The entries of the following table give the volume per atom and band gap of 10 crystals that contain oxygen, as computed with BEEF-vdW in VASP.

| crystal | structure | volume per atom (Å³) | band gap (eV) |
|---|---|---|---|
| BaNaTa2O6 | P4/mmm | 13.4 | 0.0 |
| BiO2 | I4_1/amd | 18.4 | 0.0 |
| LuBiO4 | I4_1/a | 13.4 | 0.6 |
| LuNbO4 | I4_1/a | 12.4 | 3.8 |
| Zr2Hf2O | P4/mmm | 18.7 | 0.0 |
| Li2O | antifluorite | 8.3 | 5.2 |
| Ta2O5 | C2/c | 12.4 | 3.2 |
| ZrSnO4 | P-4m2 | 12.0 | 1.8 |
| La2TaN3O | Immm | 15.1 | 0.5 |
| TiO2 | I4_1/amd | 11.8 | 2.1 |

Sorting the crystals by volume per atom reveals a general tendency for the band gap to be smaller where the volume per atom is larger. A counterexample is provided by LuNbO4, whose volume per atom of 12.4 Å³ is larger than the 11.8 Å³ of TiO2, while its band gap of 3.8 eV is larger than that of TiO2, which is 2.1 eV.